Results for crystals of space group Imm2: density and mean nearest-neighbour distance

For this report I calculated the density and mean nearest-neighbour distance of 17 crystals of space group Imm2 with PET-OMat-S, using UPET 0.3.1, and the results are collected in the table.

| crystal | density (g/cm³) | mean nearest-neighbour distance (Å) |
|---|---|---|
| Na5LiS3 | 1.80 | 2.7034 |
| Al2Ga3Sb5 | 4.81 | 2.6921 |
| GaSb2AsP2 | 4.57 | 2.5758 |
| CoAgIr | 13.43 | 2.5734 |
| SiGe3Sn2 | 4.91 | 2.5574 |
| Ga2In3As2P3 | 4.77 | 2.5231 |
| Co3NiCu | 9.01 | 2.4465 |
| Al2Ga3As3P2 | 4.06 | 2.4163 |
| Al2Ga3P5 | 3.33 | 2.3824 |
| MgZn4S5 | 3.57 | 2.3676 |
| Al4GaP4N | 2.81 | 2.2029 |
| WMo3N2 | 11.29 | 2.1126 |
| TiTa2MoO8 | 7.33 | 2.0059 |
| AlIn2N3 | 5.89 | 1.9988 |
| TaNbAl2O8 | 5.92 | 1.9155 |
| BaSi6N8 | 3.77 | 1.7973 |
| Mg2SiH2O5 | 2.20 | 1.4747 |

Of all the crystals in the table, Na5LiS3 has the largest mean nearest-neighbour distance (2.7034 Å) and Mg2SiH2O5 the smallest (1.4747 Å). I also checked whether the density depends on the mean nearest-neighbour distance, but the values in the table show no clear link. The mean nearest-neighbour distance is almost equal for Co3NiCu (2.4465 Å) and Al2Ga3As3P2 (2.4163 Å). Their density, however, differs clearly: 9.01 g/cm³ for Co3NiCu and 4.06 g/cm³ for Al2Ga3As3P2.